The following table holds change in volume per atom and distance to the site's neighbours of 12 point defects in crystals that contain gallium, as computed with MACE-MPA-0 in MACE.

```
crystal,crystal structure,defect,change in volume (%),mean distance to neighbours (Å)
BaGaCu2,R-3m,25% Ge,-0.2,2.52
AlGa,R-3m,6.25% Sn,1.6,2.99
Ca2Ga2O5,Ima2,"Zn-doped, cell of 36 atoms",1.2,2.12
GaAs,I-4m2,"6.25% Si, −2% biaxial strain in the (001) plane",-0.7,2.41
Al2GaInN4,P-42m,"Si-doped, cell of 32 atoms",4.4,2.32
GaAlAs2,I-4m2,"Si-doped, cell of 32 atoms",-1.0,2.43
Al3Ga2As5,R3m,"In-doped, cell of 30 atoms",1.5,2.63
Al2GaIn2N5,R3m,"C-doped, cell of 30 atoms",0.3,2.05
GaCuSe2,I-42d,12.5% Mo,0.3,2.47
GaBP2,P-4m2,"Mg-doped, cell of 32 atoms",0.7,2.42
Ga3InSb4,R3m,"Se-doped, cell of 32 atoms",-0.4,2.67
Al5GaAs2P4,Cm,8.33% C,-2.4,2.03
```

The change in volume per atom and the distance to the site's neighbours vary here without any clear connection. For the change in volume per atom, Si-doped Al2GaInN4 leads the table with 4.4 %, and Al5GaAs2P4 with 8.33% C comes last with −2.4 %.